Computed minimum direct gaps of crystals of space group I-4m2

The table lists the minimum direct gaps of 14 crystals of space group I-4m2, which we calculate with PBE in FLEUR MaX-R8.1. We take the mean atomic mass directly from the formula, not from the calculations.

```
crystal    minimum direct gap (eV)  mean atomic mass (u)
AlGa2Sb3                     0.156                 88.62
Si2Sn                        0.342                 58.29
ZnCd2Se2S                    0.766                 80.03
YSc2InN4                     0.796                 43.71
Al3Sb2P                      0.825                 59.24
Y2ScInN4                     0.841                 49.20
Zn5TeSe4                     0.909                 77.04
Zn3Te2S                      0.960                 80.57
Si4SnC5                      1.229                 29.11
Y2GeS4                       1.403                 54.10
Al3Ga2P5                     1.628                 37.53
Al3As2P                      1.849                 43.63
HfTiO4                       2.474                 48.39
KGaF4                        5.253                 30.80
```

Crystals with a larger minimum direct gap mostly have a lower mean atomic mass. A comparison of Zn3Te2S and Si2Sn runs against this tendency. Zn3Te2S has the larger minimum direct gap of the two (0.960 eV against 0.342 eV), while its mean atomic mass (80.57 u) is higher than that of Si2Sn (58.29 u). The mean minimum direct gap is 2.346 eV among the 3 crystals that contain gallium and 1.127 eV among the others.

These results say nothing about whether all the crystals can be made. Some of them have never left the page.